Crystals of four elements, computed band gap and volume per atom

Calculations with revPBE+D3(BJ) in SIESTA 5.4.2 were carried out for 9 crystals of four elements. The table gives the resulting band gap and volume per atom. Band gaps calculated with revPBE+D3(BJ) are usually smaller than measured ones. It should be recorded that these results do not show which of the crystals can actually be prepared. Some are known only from calculation.

\begin{tabular}{lrrr}
\hline
crystal & structure & band gap (eV) & volume per atom (Å³) \\
\hline
ZnHg4Te4Se & R3m & 0.0 & 32.6 \\
Cd5HgTe3S3 & Pm & 0.5 & 29.3 \\
La2SnS2N2 & P-6m2 & 0.0 & 20.5 \\
Cs2AgSbCl6 & Fm-3m & 1.4 & 31.4 \\
CdHg4Te4Se & R3m & 0.0 & 33.7 \\
K2AgSbCl6 & Fm-3m & 1.3 & 30.0 \\
Cs2SnPbBr6 & P4/mmm & 0.9 & 40.1 \\
BaMgTeSe & R3m & 1.9 & 30.0 \\
GaInAg2Se4 & I-4 & 0.3 & 26.8 \\
\hline
\end{tabular}

Taking the 3 crystals that contain mercury as a group gives a mean band gap of 0.2 eV, compared with 1.0 eV for the rest of the table. No clear relation between the band gap and the volume per atom is apparent in this table.